Volume per atom, formation energy and density of states near the Fermi level of crystals that contain niobium

I ran RPBE calculations in VASP for 11 crystals that contain niobium, and the table gives the resulting volume per atom, formation energy and density of states near the Fermi level.

| crystal | structure | volume per atom (Å³) | formation energy (eV/atom) | DOS within 0.2 eV of the Fermi level (states/eV per atom) |
|---|---|---|---|---|
| NbW7 | C2/m | 16.38 | -0.0288 | 0.407 |
| Nb2Si2CN | P4mm | 11.83 | -0.1895 | 0.341 |
| Nb4Ru2CN | P-3m1 | 14.22 | -0.3649 | 0.727 |
| Nb2W2CN | P4mm | 13.03 | -0.4863 | 0.357 |
| Zr2Nb2CN | P4mm | 15.43 | -0.5957 | 0.676 |
| NbN | zinc blende | 13.69 | -0.6134 | 0.731 |
| NbC | rock salt | 11.40 | -0.6162 | 0.377 |
| Nb3Mo2CN4 | Amm2 | 10.82 | -0.6726 | 0.218 |
| NbB | Cmcm | 11.61 | -0.7976 | 0.245 |
| TaNbN2 | Pmma | 11.00 | -0.8716 | 0.192 |
| TaNbN2 | Pmm2 | 11.19 | -0.9444 | 0.056 |

There was a general tendency for a higher formation energy to go with a larger volume per atom. Nb2Si2CN and Zr2Nb2CN did not fit this. The formation energy of Nb2Si2CN was higher (-0.1895 eV/atom against -0.5957 eV/atom), but its volume per atom was smaller, 11.83 Å³ against 15.43 Å³. Nb3Mo2CN4 and TaNbN2 (Pmm2) broke the trend as well: Nb3Mo2CN4 had the higher formation energy (-0.6726 eV/atom against -0.9444 eV/atom), yet its volume per atom was smaller than that of TaNbN2 (Pmm2) (10.82 Å³ against 11.19 Å³).

Measured volumes are usually slightly smaller than those from RPBE, so its densities come out slightly too low.